### Transverse speed of sound, Young's modulus, bulk modulus and elastic constant C13 of crystals that contain indium

We list below the transverse speed of sound, Young's modulus, bulk modulus and elastic constant C13 of 9 crystals that contain indium. None of these numbers is measured: all come from PBEsol calculations run in Quantum ESPRESSO.

| crystal | structure | transverse speed of sound (km/s) | Young's modulus (GPa) | bulk modulus (GPa) | C13 (GPa) |
|---|---|---|---|---|---|
| In3Te2S | P-3m1 | 1.5 | 38.92 | 53.15 | 45.0 |
| CsInS2 | R-3m | 2.1 | 57.25 | 46.87 | 28.5 |
| NaInSe2 | R-3m | 2.2 | 63.40 | 42.22 | 22.4 |
| ScInS2 | R-3m | 2.7 | 79.67 | 54.58 | 31.9 |
| AlIn2P3 | I-4m2 | 3.0 | 92.63 | 72.57 | 56.6 |
| GaIn2P3 | P3m1 | 2.8 | 93.77 | 71.24 | 39.9 |
| AlGaInP3 | P3m1 | 3.3 | 106.91 | 78.23 | 42.2 |
| GaInBP3 | P3m1 | 3.3 | 118.97 | 87.39 | 48.9 |
| MgTiIn2N4 | P-6m2 | 3.0 | 136.51 | 152.68 | 92.3 |

Of all the crystals in the table, MgTiIn2N4 has the highest elastic constant C13, 92.3 GPa, and NaInSe2 the lowest, 22.4 GPa. If we compare two crystals, the one with the higher elastic constant C13 will in most cases also have the higher bulk modulus. In3Te2S and GaIn2P3 go against this. Although In3Te2S has the higher elastic constant C13 of the two (45.0 GPa and 39.9 GPa), its bulk modulus of 53.15 GPa is lower than the 71.24 GPa of GaIn2P3.